We start from a table of 12 point defects in crystals that contain silicon. The columns give the distance to the site's neighbours and change in volume per atom, which were obtained from MACE-MPA-0 calculations run in MACE.

| crystal | crystal structure | defect | mean distance to neighbours (Å) | change in volume (%) |
|---|---|---|---|---|
| VCo2Si6 | P-3m1 | In-doped, cell of 36 atoms | 2.719 | 1.75 |
| HfPdSi | Pnma | Ag-doped, cell of 24 atoms | 2.863 | 0.61 |
| SiO2 | C2 | 4.17% N | 1.601 | 0.62 |
| HfTiSi2 | Pmc2_1 | Mn-doped, cell of 32 atoms | 2.678 | −0.06 |
| SiGe | I-4m2 | 16.7% As | 2.469 | −0.32 |
| SiC | wurtzite | 25% Sb, −0.75% biaxial strain in the (0001) plane | 2.378 | 20.85 |
| CoNi2PtSi4 | P2_1/m | 6.25% Zn | 2.575 | 0.70 |
| Fe2SiGe | P-6m2 | Ga-doped, cell of 36 atoms | 2.452 | 0.87 |
| Si3SnC4 | P-43m | Ga-doped, cell of 64 atoms | 2.023 | −0.80 |
| Cu2SiS3 | Cc | 12.5% V | 2.283 | 0.72 |
| Ti2Si3Ge | P2 | Bi-doped, cell of 36 atoms | 2.811 | 1.95 |
| Si2GeSnO8 | Cmm2 | 12.5% H | 1.959 | 2.83 |

In this set of crystals, knowing the distance to the site's neighbours tells us little about the change in volume per atom.